# Films with (11-20) faces and their calculated mean nearest-neighbour distance and surface energy

For 10 films with (11-20) faces, the following table gives the mean nearest-neighbour distance and surface energy as calculated with MEAM in LAMMPS.

\begin{tabular}{lrrrr}
\hline
crystal & crystal structure & film & mean nearest-neighbour distance (Å) & surface energy (J/m²) \\
\hline
CuPt(11-20) & R-3m & 5.4 Å & 2.517 & 2.0 \\
Ag(11-20) & R-3m & 5.7 Å & 2.756 & 0.9 \\
Zr(11-20) & hcp & 9.7 Å & 3.044 & 2.4 \\
Cu2Pt(11-20) & P-3m1 & 4.0 Å & 2.480 & 1.7 \\
CoPd(11-20) & R-3m & 4.0 Å & 2.515 & 2.0 \\
NiCu(11-20) & R-3m & 6.3 Å & 2.453 & 1.7 \\
NiPd(11-20) & WC type & 8.1 Å & 2.495 & 1.6 \\
Co2Pd(11-20) & CdI2 type & 3.9 Å & 2.431 & 2.0 \\
FePd(11-20) & WC type & 6.8 Å & 2.574 & 2.0 \\
Li(11-20) & R-3m & 7.7 Å & 3.006 & 0.4 \\
\hline
\end{tabular}

The surface energy ranges from 0.4 J/m² for Li(11-20) to 2.4 J/m² for Zr(11-20). In this table, the mean nearest-neighbour distance does not follow the surface energy in any clear way.